**Results for crystals of space group R3m that contain selenium: effective hole mass, density and volume per atom**

Below are the calculated effective hole mass, density and volume per atom of 20 crystals of space group R3m that contain selenium. The calculations used r2SCAN as implemented in VASP 6.6.1.

```
crystal      hole mass (mₑ)  density (g/cm³)  volume per atom (Å³)
Zn4CdSe2S3             0.41            4.750                21.956
TaCu3Se3S              0.65            5.971                22.266
NaAsSe2                0.68            4.563                23.278
Na3SbSeS3              0.93            3.183                23.857
Mg3CdSeS3              0.63            3.105                24.099
MgZnSe2                0.38            4.206                24.443
Mg4CdSe2S3             0.67            3.136                24.556
Zn3Hg2Se4S             0.20            6.363                24.667
Mg3Cd2Se2S3            0.61            3.654                25.082
AlHgAsSe               0.16            6.167                25.680
Zn5Te3Se2              0.26            5.492                26.232
In4CdP4Se              0.19            4.889                26.308
MgCd3Se2S2             0.38            4.584                26.427
Zn6CdTe4Se3            0.34            5.529                26.860
Zn5Te4Se               0.24            5.561                27.358
Ge3Sn2Te4Se            0.52            5.987                28.976
ZnHg2PbSe4             0.30            6.872                29.892
ZnCd3Te3Se             0.24            5.620                31.925
Cd5Te3Se2              0.22            5.599                32.708
Sn2Pb3Te4Se            0.11            7.350                32.724
```

The effective hole mass ranges from 0.11 mₑ for Sn2Pb3Te4Se to 0.93 mₑ for Na3SbSeS3. On the whole, effective hole mass and density move in opposite directions here: where the effective hole mass is larger, the density is mostly lower. The tendency does not hold for Ge3Sn2Te4Se and In4CdP4Se. Although the effective hole mass of Ge3Sn2Te4Se is larger (0.52 mₑ compared with 0.19 mₑ), its density of 5.987 g/cm³ is higher than the 4.889 g/cm³ of In4CdP4Se.